For each of 20 crystals of four elements, the table gives the Debye temperature and mean nearest-neighbour distance as calculated with PET-OMat-S in UPET.

```
crystal               elastic Debye temperature (K)  mean nearest-neighbour distance (Å)
ZrCo6Si4Ge2 (P3m1)                           568.80                               2.3846
LaCeAl2Si2 (Imm2)                            382.78                               2.7002
ZnIn3Se3S (Pm-3m)                            221.32                               2.8689
CoIrSiGe (P2_1)                              317.51                               2.3387
AlFePtRh (Pmmm)                              348.85                               2.6414
CdAg2SiTe4 (Aem2)                            152.99                               2.6711
ZnIn2Se2S2 (Cmm2)                            231.44                               2.4534
LaYAl4Rh6 (P6/mmm)                           390.37                               2.6173
HfNb2WO8 (C2/m)                              457.80                               2.0564
ZrHf2WC4 (C2/m)                              563.66                               2.2557
Sc2AlGaN4 (Cm)                               757.84                               2.1186
Ag2Au3Pd4Sn3 (P-3m1)                         127.30                               2.7977
Al2Ga2AsP3 (Amm2)                            428.96                               2.3946
YSc2In2N5 (C2/m)                             556.01                               2.2884
Sc3AlGa4S12 (R3)                             278.69                               2.4066
Zr2HfTiN4 (P4/mmm)                           585.43                               2.2557
ZrTaIr2Si2 (Pmn2_1)                          372.11                               2.5307
AlGaPN (Pmn2_1)                              530.61                               2.0416
V4Co4Si3Sn (P-43m)                           506.68                               2.3616
Al2Ga2InSb5 (R3m)                            235.99                               2.7087
```

There is a general tendency for a higher Debye temperature to be accompanied by a smaller mean nearest-neighbour distance. Compare ZrCo6Si4Ge2 with HfNb2WO8: the Debye temperature is 568.80 K for ZrCo6Si4Ge2 and 457.80 K for HfNb2WO8, so higher for ZrCo6Si4Ge2, whereas the mean nearest-neighbour distance of ZrCo6Si4Ge2, 2.3846 Å, is larger than that of HfNb2WO8, 2.0564 Å.

The mean Debye temperature is 607.47 K for the 4 crystals that contain nitrogen and 349.08 K for the remainder. At 757.84 K, the Debye temperature of Sc2AlGaN4 is the highest in the table. The Debye temperature of Ag2Au3Pd4Sn3, at 127.30 K, is the lowest.